Logged here are 11 crystals that contain hafnium with their density, formation energy and mean nearest-neighbour distance, computed at the PET-OMAD-S level using UPET.

```json
[
  {"crystal": "HfSi (NiAs type)", "density (g/cm³)": 8.9, "formation energy (eV/atom)": -0.49, "mean nearest-neighbour distance (Å)": 2.70},
  {"crystal": "HfTiS4 (Cmmm)", "density (g/cm³)": 4.8, "formation energy (eV/atom)": -1.35, "mean nearest-neighbour distance (Å)": 2.42},
  {"crystal": "HfZnCu2S4 (I-4)", "density (g/cm³)": 5.4, "formation energy (eV/atom)": -0.81, "mean nearest-neighbour distance (Å)": 2.30},
  {"crystal": "Hf2Nb2CN3 (P4mm)", "density (g/cm³)": 11.1, "formation energy (eV/atom)": -1.44, "mean nearest-neighbour distance (Å)": 2.17},
  {"crystal": "Hf2TiC3 (I4/mmm)", "density (g/cm³)": 10.6, "formation energy (eV/atom)": -0.94, "mean nearest-neighbour distance (Å)": 2.20},
  {"crystal": "HfTi2B6 (R-3m)", "density (g/cm³)": 7.0, "formation energy (eV/atom)": -1.08, "mean nearest-neighbour distance (Å)": 1.97},
  {"crystal": "Zr3Hf2TaN6 (P3m1)", "density (g/cm³)": 10.9, "formation energy (eV/atom)": -1.83, "mean nearest-neighbour distance (Å)": 2.23},
  {"crystal": "CaHfPN (R3m)", "density (g/cm³)": 6.8, "formation energy (eV/atom)": -1.39, "mean nearest-neighbour distance (Å)": 2.42},
  {"crystal": "HfTiCN (R3m)", "density (g/cm³)": 9.8, "formation energy (eV/atom)": -1.49, "mean nearest-neighbour distance (Å)": 2.19},
  {"crystal": "HfAgSn (P-62m)", "density (g/cm³)": 11.1, "formation energy (eV/atom)": -0.18, "mean nearest-neighbour distance (Å)": 2.79},
  {"crystal": "Hf2Ta3 (C2/m)", "density (g/cm³)": 15.7, "formation energy (eV/atom)": 0.09, "mean nearest-neighbour distance (Å)": 2.84}
]
```

By and large, the formation energy rises with the mean nearest-neighbour distance. Crystals whose mean nearest-neighbour distance is larger tend to have a formation energy that is higher. Compare Zr3Hf2TaN6 and HfTi2B6. Although Zr3Hf2TaN6 has the larger mean nearest-neighbour distance (2.23 Å, with 1.97 Å for HfTi2B6), its formation energy is lower, at -1.83 eV/atom against -1.08 eV/atom. Averaged over the 4 crystals that contain nitrogen, the formation energy is -1.54 eV/atom. For the remainder the average is -0.68 eV/atom.